For 10 films with (110) faces, the work function and mean nearest-neighbour distance given below were computed with VASP at the LDA level.

```
crystal       crystal structure                     film  work function (eV)  mean nearest-neighbour distance (Å)
Fe2CoNi(110)             P4/mmm                    6.0 Å               5.257                                 2.35
Nb(110)                     bcc                   11.5 Å               4.790                                 2.75
RhSb3(110)                 Im-3                    9.8 Å               4.776                                 2.55
PbSe(110)                     –  15 Å, Pb at the surface               4.650                                 2.93
InIrBi(110)        half-Heusler                    9.1 Å               4.589                                 2.71
Si2Sn(110)             I4_1/amd                    5.2 Å               4.472                                 2.44
MgAg(110)             CsCl type                    9.1 Å               4.131                                 2.78
HfC(110)                      –   10 Å, C at the surface               3.833                                 2.20
TaNbC2(110)              P4/mmm                    8.9 Å               3.815                                 2.12
Li(110)                     fcc                    9.2 Å               3.177                                 2.97
```

The present results reveal no clear association between mean nearest-neighbour distance and work function.